Crystals that contain tungsten: shear modulus, density and minimum optical phonon frequency

Here we look at 14 crystals that contain tungsten. Their shear modulus, density and minimum optical phonon frequency were calculated with EAM in LAMMPS 22 Jul 2025 and are given in the table.

| crystal | structure | shear modulus (GPa) | density (g/cm³) | min. optical phonon at Γ (cm⁻¹) |
|---|---|---|---|---|
| Re2W5 | C2/m | 199.10 | 20.4 | 87.5 |
| TaW6 | I4/mmm | 141.61 | 18.9 | 79.8 |
| W3Mo5 | C2/m | 136.44 | 13.6 | 113.9 |
| WMo3 | Cmme | 132.52 | 12.5 | 54.0 |
| Ti2W5 | C2/m | 117.10 | 14.8 | 110.0 |
| TaWMo2 | Cmm2 | 113.72 | 14.3 | 82.5 |
| AgW3 | R-3m | 111.84 | 16.5 | 81.9 |
| Ta2W2Mo | Cm | 108.65 | 16.5 | 90.8 |
| ZrW2Mo | P2/m | 105.79 | 13.5 | 106.2 |
| Fe5W3 | Im-3m | 105.00 | 13.3 | 104.1 |
| AlW6 | Fmmm | 101.96 | 16.5 | 40.0 |
| Ta5W3 | P2/m | 94.91 | 17.7 | 88.5 |
| Ta5W3 | Im-3m | 91.85 | 17.7 | 84.4 |
| TaFe2W | Heusler | 81.20 | 14.5 | 156.3 |

For these crystals, the minimum optical phonon frequency and the shear modulus seem to vary independently of each other.